Formation energy, minimum direct gap and mean nearest-neighbour distance for a set of crystals of three elements

The table below lists the formation energy, minimum direct gap and mean nearest-neighbour distance of 12 crystals of three elements, calculated with mBEEF in VASP. No calculation is behind the mean atomic mass. It is fixed by the formula.

<table>
<tr><th>crystal</th><th>formation energy (eV/atom)</th><th>minimum direct gap (eV)</th><th>mean nearest-neighbour distance (Å)</th><th>mean atomic mass (u)</th></tr>
<tr><td>HfSiO4 (F-43m)</td><td>-3.3894</td><td>5.1</td><td>1.664</td><td>45</td></tr>
<tr><td>ZrSiO4 (F-43m)</td><td>-3.3473</td><td>5.2</td><td>1.669</td><td>31</td></tr>
<tr><td>TiSiO4 (I-4m2)</td><td>-3.0385</td><td>2.9</td><td>1.791</td><td>23</td></tr>
<tr><td>TiSnO4 (I-4m2)</td><td>-2.5462</td><td>3.2</td><td>1.987</td><td>38</td></tr>
<tr><td>InSbF6 (R-3)</td><td>-2.4099</td><td>3.9</td><td>2.028</td><td>44</td></tr>
<tr><td>Ba2MgS3 (P-3m1)</td><td>-1.9983</td><td>3.2</td><td>2.969</td><td>66</td></tr>
<tr><td>GaAgO2 (R-3m)</td><td>-1.4276</td><td>2.3</td><td>2.029</td><td>52</td></tr>
<tr><td>MgZnS2 (I-42d)</td><td>-1.2572</td><td>3.7</td><td>2.385</td><td>38</td></tr>
<tr><td>SrWS4 (I4_1/a)</td><td>-1.0913</td><td>1.7</td><td>2.341</td><td>67</td></tr>
<tr><td>Ca2AuN (R3m)</td><td>-0.8406</td><td>0.9</td><td>2.628</td><td>73</td></tr>
<tr><td>ScIn3N4 (P-43m)</td><td>-0.4339</td><td>1.4</td><td>2.136</td><td>56</td></tr>
<tr><td>AlIn3N4 (P-43m)</td><td>-0.3603</td><td>0.9</td><td>2.008</td><td>53</td></tr>
</table>

Of the crystals in the table, 3 contain nitrogen. Their mean minimum direct gap is 1.1 eV, compared with 3.5 eV for the remainder. Where minimum direct gap is larger, formation energy is usually lower. Compare MgZnS2 with TiSiO4. The minimum direct gap of MgZnS2 is larger (3.7 eV against 2.9 eV), yet its formation energy (-1.2572 eV/atom) is higher than that of TiSiO4 (-3.0385 eV/atom).